### Table of density and volume per atom, crystals that contain tungsten

The table below lists density and volume per atom for 15 crystals that contain tungsten, calculated with MACE-MPA-0 in MACE. The mean atomic mass is not a calculated result. It follows directly from the formula.

<table>
<tr><th>crystal</th><th>structure</th><th>density (g/cm³)</th><th>mean atomic mass (u)</th><th>volume per atom (Å³)</th></tr>
<tr><td>ReW3</td><td>Pm-3n</td><td>19.7</td><td>184.43</td><td>15.57</td></tr>
<tr><td>TiW6</td><td>Fmmm</td><td>17.0</td><td>164.42</td><td>16.06</td></tr>
<tr><td>Ta5WC6</td><td>Cmmm</td><td>14.5</td><td>96.72</td><td>11.06</td></tr>
<tr><td>WB2</td><td>P6/mmm</td><td>13.0</td><td>68.49</td><td>8.75</td></tr>
<tr><td>NbWMo</td><td>Fmm2</td><td>12.4</td><td>124.23</td><td>16.61</td></tr>
<tr><td>WMo4</td><td>Fmmm</td><td>12.0</td><td>113.53</td><td>15.74</td></tr>
<tr><td>NbWMo2</td><td>P2/m</td><td>11.9</td><td>117.16</td><td>16.36</td></tr>
<tr><td>VWC</td><td>Pmn2_1</td><td>11.6</td><td>82.26</td><td>11.76</td></tr>
<tr><td>Ta3Al5W2</td><td>P4/mmm</td><td>10.7</td><td>104.54</td><td>16.15</td></tr>
<tr><td>TiAl2W3C2</td><td>P3m1</td><td>10.6</td><td>84.67</td><td>13.29</td></tr>
<tr><td>TiWC2</td><td>P-4m2</td><td>8.4</td><td>63.93</td><td>12.70</td></tr>
<tr><td>Ti2WSi2Ge4</td><td>C2</td><td>7.7</td><td>69.58</td><td>15.01</td></tr>
<tr><td>NbWSi4</td><td>C2/m</td><td>7.7</td><td>64.85</td><td>14.00</td></tr>
<tr><td>Ti4WC5</td><td>R-3m</td><td>7.1</td><td>43.54</td><td>10.19</td></tr>
<tr><td>W3MoO12</td><td>I4mm</td><td>6.0</td><td>52.47</td><td>14.50</td></tr>
</table>

Sorting by volume per atom roughly sorts by mean atomic mass as well, with a larger volume per atom usually meaning a higher mean atomic mass. W3MoO12 and Ta5WC6 do not fit the tendency. The volume per atom of W3MoO12 is larger (14.50 Å³ against 11.06 Å³), while its mean atomic mass is lower (52.47 u against 96.72 u). Another case of this kind concerns NbWMo2 and ReW3. Of the two, NbWMo2 has the larger volume per atom, 16.36 Å³ as opposed to 15.57 Å³, whereas its mean atomic mass is lower: 117.16 u against 184.43 u for ReW3. ReW3 and WMo4 have nearly the same volume per atom (15.57 Å³ and 15.74 Å³) but clearly different mean atomic mass (184.43 u and 113.53 u). Of all entries, NbWMo has the largest volume per atom, at 16.61 Å³. WB2 has the smallest, at 8.75 Å³. For the 5 entries that contain carbon, the average volume per atom comes to 11.80 Å³, and for the remainder to 14.88 Å³.